The table below lists the electronic permittivity, Debye temperature and Poisson's ratio of 8 crystals that contain arsenic, calculated with PBEsol in VASP 6.6.1.

| crystal | structure | electronic relative permittivity | elastic Debye temperature (K) | Poisson's ratio |
|---|---|---|---|---|
| AlAsO4 | I-4 | 2.438 | 323 | 0.181 |
| Ca3AsF3 | Pm-3m | 3.690 | 406 | 0.220 |
| Ca3AsBr3 | Pm-3m | 5.297 | 281 | 0.235 |
| Na3AsS3 | R3c | 4.854 | 269 | 0.266 |
| Al4AsP3 | Pm | 8.714 | 475 | 0.281 |
| NbFeAs | half-Heusler | 22.873 | 476 | 0.288 |
| NbRuAs | half-Heusler | 22.268 | 372 | 0.342 |
| TiRhAs | half-Heusler | 18.571 | 370 | 0.345 |

The electronic permittivity ranges from 2.438 for AlAsO4 up to 22.873 for NbFeAs. Crystals with a higher electronic permittivity mostly have a higher Poisson's ratio as well. NbFeAs does not fit this tendency. Its electronic permittivity is higher than that of TiRhAs (22.873 against 18.571), yet its Poisson's ratio is lower (0.288 against 0.345).